### Density and formation energy calculated for crystals of three elements

Calculated values of the density and formation energy for 12 crystals of three elements are summarized below. The calculations used LDA as implemented in SIESTA 5.4.2. It is known that LDA usually gives slightly too small volumes and, as a result, slightly too high densities.

```
crystal          density (g/cm³)  formation energy (eV/atom)
NaAu2N (P4/mmm)              8.8                       0.276
Bi7SbTe12 (R3m)              7.9                      -0.210
Mo3PC2 (R32)                 8.3                      -0.214
Cu2AuBr3 (P3m1)              7.0                      -0.325
WMo3Se8 (Pm)                 7.6                      -0.569
HfPtS4 (P2/m)                7.3                      -1.122
CuSn7O8 (I4mm)               6.4                      -1.421
HfNbN (P4/nmm)              11.7                      -1.547
ZnAgF3 (Pnma)                6.5                      -1.968
Si2GeO6 (C222)               2.9                      -2.622
NaBO2 (I-42d)                3.3                      -2.623
AlGaO3 (R32)                 5.4                      -2.934
```

Crystals with a higher density tend to have a higher formation energy as well, although the trend is not strict. An example that departs from the trend is HfNbN. Its density of 11.7 g/cm³ lies above the 7.0 g/cm³ of Cu2AuBr3, yet its formation energy is lower: -1.547 eV/atom against -0.325 eV/atom.